Crystals of space group P-6m2 that contain tellurium, with calculated lattice parameter a and minimum optical phonon frequency

Calculations with rev-vdW-DF2 in Quantum ESPRESSO gave the lattice parameter a and minimum optical phonon frequency shown here. The table contains 7 crystals of space group P-6m2 that contain tellurium.

```
crystal	a (Å)	min. optical phonon at Γ (cm⁻¹)
WTeSe	3.42	23
MoTeSe	3.42	25
WMoTe2Se2	3.42	25
TaWTe4	3.63	21
Al2TeSe	3.94	21
Ga2TeSe	3.96	11
In2TeSe	4.22	18
```

In the series Al2TeSe 3.94 Å, Ga2TeSe 3.96 Å, In2TeSe 4.22 Å, only one element changes, moving down its group. The lattice parameter a increases every time. As a rule, a larger lattice parameter a comes with a lower minimum optical phonon frequency. The trend is clear but not strict.

In2TeSe and Ga2TeSe form an exception. The lattice parameter a of In2TeSe is 4.22 Å, against 3.96 Å for Ga2TeSe. The minimum optical phonon frequency of In2TeSe is 18 cm⁻¹, which is higher than the 11 cm⁻¹ of Ga2TeSe. Al2TeSe and Ga2TeSe have nearly the same lattice parameter a, at 3.94 Å and 3.96 Å. Their values of the minimum optical phonon frequency differ clearly, at 21 cm⁻¹ and 11 cm⁻¹. A mean lattice parameter a of 3.49 Å holds for the 3 crystals that contain tungsten. The remaining crystals give a mean of 3.88 Å.